Point defects in crystals that contain magnesium, calculated outward shift of the neighbours, defect formation energy, gap between filled and empty levels and maximum shift of a host atom

The table lists the outward shift of the neighbours, defect formation energy, gap between filled and empty levels and maximum shift of a host atom of 11 point defects in crystals that contain magnesium. All values were calculated with PBEsol in VASP.

| crystal | crystal structure | defect | mean outward shift of neighbours (Å) | defect formation energy (eV) | gap between filled and empty levels (eV) | max. shift of a host atom (Å) |
|---|---|---|---|---|---|---|
| MgIr2O4 | spinel | O vacancy, cell of 27 atoms | −0.161 | 2.704 | 0.54 | 0.250 |
| Mg2Zn3O5 | Imm2 | O vacancy (site 1 of 3), cell of 29 atoms | −0.096 | 4.838 | 1.65 | 0.250 |
| MgS | rock salt | S vacancy, cell of 31 atoms | −0.072 | 1.260 | 1.29 | 0.072 |
| Mg2HgTe2Se | I-4m2 | Hg-on-Mg antisite, +2.4% biaxial strain in the (001) plane, cell of 30 atoms | 0.068 | 1.688 | 0.62 | 0.086 |
| Mg5CdO6 | C2/m | O vacancy (next to 2 Cd and 4 Mg), cell of 23 atoms | −0.026 | 4.567 | 2.05 | 0.288 |
| SrMgSe2 | R-3m | Se vacancy, −1.5% biaxial strain in the (0001) plane, cell of 27 atoms | −0.059 | 4.213 | 0.59 | 0.069 |
| MgZnGe2O6 | R3 | Mg-on-Zn antisite, cell of 40 atoms | −0.015 | −2.887 | 3.15 | 0.023 |
| Mg3TeSe2 | P-3m1 | Se-on-Te antisite, cell of 54 atoms | −0.120 | −0.941 | 0.57 | 0.121 |
| MgZn2O3 | Cmc2_1 | O vacancy (site 2 of 3), cell of 23 atoms | −0.111 | 4.799 | 1.48 | 0.281 |
| MgGa2GeN4 | Pmm2 | Ge-on-Ga antisite, cell of 32 atoms | −0.060 | 1.684 | 0.00 | 0.069 |
| MgZn5O6 | P3m1 | Mg-on-Zn antisite (site 1 of 5), cell of 36 atoms | −0.009 | −2.454 | 1.02 | 0.037 |

The defect formation energy is highest for the O vacancy in Mg2Zn3O5 and lowest for the Mg-on-Zn antisite in MgZnGe2O6. The two values are 4.838 eV and −2.887 eV. A higher defect formation energy usually goes with a larger maximum shift of a host atom in this table. The trend fails for the Se vacancy in SrMgSe2 against the Se-on-Te antisite in Mg3TeSe2. Defect formation energy: 4.213 eV and −0.941 eV. Maximum shift of a host atom: 0.069 Å and 0.121 Å. The maximum shift of a host atom of the Se vacancy in SrMgSe2 is smaller despite the higher defect formation energy.

Neutral defects only. The reference for exchanged atoms is the pure elements.